### Table of density, mean nearest-neighbour distance and density of states near the Fermi level for crystals of space group P-3m1

Here are 10 crystals of space group P-3m1 with their density, mean nearest-neighbour distance and density of states near the Fermi level, calculated with AM05 using Quantum ESPRESSO 7.5. Unlike the other columns, the mean atomic mass is simply worked out from the formula.

\begin{tabular}{lrrrr}
\hline
crystal & density (g/cm³) & mean nearest-neighbour distance (Å) & mean atomic mass (u) & DOS within 0.2 eV of the Fermi level (states/eV per atom) \\
\hline
LaAl2Ge2 & 5.11 & 2.66 & 67.6 & 0.36 \\
Al3Pd2 & 6.19 & 2.53 & 58.8 & 0.23 \\
Al2CuPt & 8.22 & 2.53 & 78.1 & 0.40 \\
Al3Pt2 & 9.88 & 2.51 & 94.2 & 0.17 \\
Al2CuAu & 7.97 & 2.51 & 78.6 & 0.38 \\
Al2CuAg & 5.67 & 2.51 & 56.3 & 0.39 \\
FeNi2Pt & 12.73 & 2.48 & 92.1 & 1.11 \\
HfTaN2 & 14.40 & 2.23 & 96.9 & 0.40 \\
TaNbN2 & 11.82 & 2.21 & 75.5 & 0.28 \\
TiTaN2 & 10.55 & 2.16 & 64.2 & 0.54 \\
\hline
\end{tabular}

On the whole, the density falls as the mean nearest-neighbour distance rises in this table. Against this, Al2CuPt has a larger mean nearest-neighbour distance than Al2CuAg (2.53 Å against 2.51 Å), while its density is higher: 8.22 g/cm³ against 5.67 g/cm³. The 6 crystals that contain aluminium have a mean density of 7.17 g/cm³, and the others one of 12.38 g/cm³.